Crystals of three elements and their minimum optical phonon frequency, band gap and static permittivity

We tabulate the minimum optical phonon frequency, band gap and static permittivity for 7 crystals of three elements. Every entry was calculated. The method is PBE+D3(BJ), and the program is the unnamed code.

| crystal | min. optical phonon at Γ (cm⁻¹) | band gap (eV) | static relative permittivity |
|---|---|---|---|
| HfNCl (R-3m) | 105.18 | 2.180 | 11 |
| Cu2WS4 (P-42m) | 90.89 | 1.238 | 7 |
| Sc2Br3F3 (R3) | 57.60 | 3.032 | 7 |
| ScTaCl8 (P2) | 42.44 | 2.067 | 7 |
| WMoS4 (P-6m2) | 32.71 | 0.806 | 12 |
| WSeS (P6_3mc) | 28.04 | 0.811 | 13 |
| HfSnS4 (P-3m1) | 26.17 | 0.900 | 22 |

The static permittivity mostly falls as the minimum optical phonon frequency grows. A few crystals may break this pattern. HfNCl and Sc2Br3F3 go against this tendency. HfNCl has the higher minimum optical phonon frequency, 105.18 cm⁻¹ against 57.60 cm⁻¹. Yet its static permittivity is higher, 11 against 7.